The table below lists the maximum shift of a host atom and outward shift of the neighbours of 19 fluorine vacancies, all calculated with SevenNet-l3i5 in SevenNet.

| crystal | crystal structure | defect | max. shift of a host atom (Å) | mean outward shift of neighbours (Å) |
|---|---|---|---|---|
| RbMgF3 | P6_3/mmc | F vacancy (site 2 of 2), cell of 29 atoms | 0.316 | 0.278 |
| LaMg2Te3F | P-6m2 | F vacancy, +1.6% biaxial strain in the (0001) plane, cell of 27 atoms | 0.159 | 0.159 |
| CaF2 | fluorite | F vacancy, cell of 47 atoms | 0.170 | 0.158 |
| Na5LiF6 | P-3m1 | F vacancy (site 2 of 3), cell of 35 atoms | 0.174 | 0.154 |
| BaClF | P4/nmm | F vacancy, cell of 23 atoms | 0.118 | 0.118 |
| CaClF | P6_3/mmc | F vacancy, cell of 23 atoms | 0.186 | 0.109 |
| KAuF4 | I4/mcm | F vacancy, cell of 23 atoms | 0.236 | 0.103 |
| RbCaF3 | cubic perovskite | F vacancy, cell of 39 atoms | 0.152 | 0.084 |
| CaCdF4 | R-3m | F vacancy (next to 3 Ca and 1 Cd), cell of 23 atoms | 0.337 | 0.068 |
| MgF2 | P4_2/mnm | F vacancy, cell of 23 atoms | 0.095 | 0.061 |
| AlF3 | ReO3 type | F vacancy, cell of 31 atoms | 0.065 | 0.054 |
| Cs2CdHgF6 | Fm-3m | F vacancy, cell of 29 atoms | 0.253 | 0.039 |
| Na3ZrF8 | Cmcm | F vacancy (next to 1 Na and 1 Zr), cell of 23 atoms | 0.770 | -0.006 |
| Ta2O2F3 | C2/c | F vacancy (site 1 of 2), cell of 27 atoms | 0.063 | -0.010 |
| LaOF | R-3m | F vacancy, cell of 23 atoms | 0.084 | -0.032 |
| Sr3CaHF7 | Amm2 | F vacancy (site 2 of 5), cell of 23 atoms | 0.382 | -0.063 |
| Ag2F | CdI2 type | F vacancy, cell of 26 atoms | 0.093 | -0.064 |
| MgZnF4 | Cmmm | F vacancy (next to 2 Mg and 1 Zn), −2% biaxial strain in the (001) plane, cell of 23 atoms | 0.623 | -0.133 |
| CaZnF4 | I4_1/a | F vacancy, cell of 23 atoms | 0.320 | -0.310 |

Across this set, knowing the maximum shift of a host atom of a crystal says little about its outward shift of the neighbours.